Crystals of two elements: density and volume per atom

Calculations with revPBE+D3(BJ) in VASP gave the density and volume per atom listed here. The table holds 8 crystals of two elements. Unlike the other columns, the mean atomic mass is not computed. The formula gives it.

| crystal | density (g/cm³) | mean atomic mass (u) | volume per atom (Å³) |
|---|---|---|---|
| WSi2 (P6_222) | 10.26 | 80.0 | 12.95 |
| FeNi3 (Cu3Au type) | 9.02 | 58.0 | 10.67 |
| WC (rock salt) | 15.91 | 97.9 | 10.22 |
| ScGa3 (Cu3Au type) | 6.46 | 63.5 | 16.32 |
| TaN (P-62m) | 14.43 | 97.5 | 11.22 |
| CuO (C2/c) | 6.08 | 39.8 | 10.87 |
| RbCl (rock salt) | 2.71 | 60.5 | 37.10 |
| BN (P6_3/mmc) | 2.42 | 12.4 | 8.50 |

In this table, volume per atom and mean atomic mass show no clear relation. The volume per atom ranges from 8.50 Å³ for BN to 37.10 Å³ for RbCl.